Computed work function and density of states near the Fermi level of films with (110) faces

Here we turn to 10 films with (110) faces. Their work function and density of states near the Fermi level, as listed in the table, come from calculations with PBEsol performed in GPAW. The structures used here are those obtained from a preceding relaxation with LDA.

| crystal | crystal structure | film | work function (eV) | DOS within 0.2 eV of the Fermi level (states/eV per atom) |
|---|---|---|---|---|
| TiRu(110) | CsCl type | 6.4 Å | 4.68 | 0.72 |
| NbAlRu2(110) | Heusler | 8.6 Å | 4.57 | 0.56 |
| CoNiSiSn(110) | P4mm | 9.1 Å | 4.60 | 0.69 |
| AlCo(110) | CsCl type | 5.9 Å | 4.93 | 0.84 |
| InIrBi(110) | half-Heusler | 4.6 Å | 4.24 | 0.63 |
| TaC(110) | zinc blende | 10.1 Å | 4.09 | 0.43 |
| Cu(110) | fcc | 6.2 Å | 4.45 | 0.27 |
| LiInO(110) | P4/mmm | 10.4 Å | 3.99 | 0.14 |
| WAs(110) | I4_1md | 4.7 Å | 4.75 | 0.58 |
| HfC(110) | rock salt | 9.7 Å | 3.56 | 0.31 |

- No crystal in the table exceeds AlCo(110) in work function (4.93 eV), and none falls below HfC(110) (3.56 eV).
- A higher density of states near the Fermi level generally goes along with a larger work function in this table.
- The tendency is not without exceptions. Thus CoNiSiSn(110) has a higher density of states near the Fermi level than WAs(110) (0.69 states/eV per atom against 0.58 states/eV per atom), yet its work function is smaller: 4.60 eV compared with 4.75 eV.